Here are 8 crystals of space group Amm2, each with its volume per atom and formation energy. None of these numbers is measured. They come from PBE calculations that I ran in CP2K 2026.2.

```
crystal     volume per atom (Å³)  formation energy (eV/atom)
B4AsP2N                    10.87                     -0.1227
TiGe2SnO6                  13.59                     -1.6340
RbTaO3                     13.70                     -2.6314
Pd3PtSi4                   14.66                     -0.4852
Co2Pt4Ge3                  14.67                     -0.1965
CaZr3Pb2O9                 14.93                     -2.7143
Zr3HfSi8                   16.69                     -0.6511
TaNb4W8Mo                  16.71                     -0.0541
```

The largest volume per atom in the table belongs to TaNb4W8Mo, at 16.71 Å³, and the smallest to B4AsP2N, at 10.87 Å³. In this table I find no clear connection between the formation energy and the volume per atom.